Results for crystals of space group Fm-3m that contain oxygen: lattice parameter a and band gap

The table lists 11 crystals of space group Fm-3m that contain oxygen with their lattice parameter a and band gap. All values were calculated with PBE in the unnamed code.

```
crystal    a (Å)  band gap (eV)
KTi2BiO6    7.85            1.4
LiOsPb2O6   7.98            0.0
La2HfCoO6   8.08            0.0
ZrHfZn2O6   8.21            0.0
Ca2AgOsO6   8.23            0.0
Ba2RuSnO6   8.23            0.0
Sr2ZrSnO6   8.27            4.0
Ba2ScSbO6   8.29            3.2
ZrHfPb2O6   8.35            2.4
Ba2NaReO6   8.38            2.0
Ba2ZrSnO6   8.40            3.8
```

The 4 crystals that contain zirconium have a mean band gap of 2.5 eV. The others have a mean of 0.9 eV. In general, a larger band gap goes with a larger lattice parameter a. Compare KTi2BiO6 with ZrHfZn2O6. The band gap is 1.4 eV for KTi2BiO6 and 0.0 eV for ZrHfZn2O6. The lattice parameter a is 7.85 Å for KTi2BiO6 and 8.21 Å for ZrHfZn2O6, so it is smaller for the crystal with the larger band gap.

Calculated with PBE, band gaps tend to fall below measured values. Whether every crystal in this list can be made is not shown by these calculations. Some are known only on paper.